## Crystals with the cubic Laves structure that contain aluminium compared by lattice parameter a, elastic constant C44 and shear modulus

This table gives calculated lattice parameter a, elastic constant C44 and shear modulus of 7 crystals with the cubic Laves structure that contain aluminium. The calculations were done with PET-OMAD-S in UPET.

| crystal | a (Å) | C44 (GPa) | shear modulus (GPa) |
|---|---|---|---|
| MgAl2 | 7.64 | 19 | 15.6 |
| LaAl2 | 8.03 | 25 | 31.6 |
| SrAl2 | 8.19 | 35 | 35.8 |
| CaAl2 | 7.95 | 36 | 36.5 |
| YAl2 | 7.80 | 53 | 55.9 |
| LuAl2 | 7.67 | 55 | 57.9 |
| ScAl2 | 7.53 | 57 | 60.3 |

The order by elastic constant C44 and the order by shear modulus are identical, without exception. The values ScAl2 60.3 GPa, YAl2 55.9 GPa, LaAl2 31.6 GPa show the shear modulus falling at each step down the group.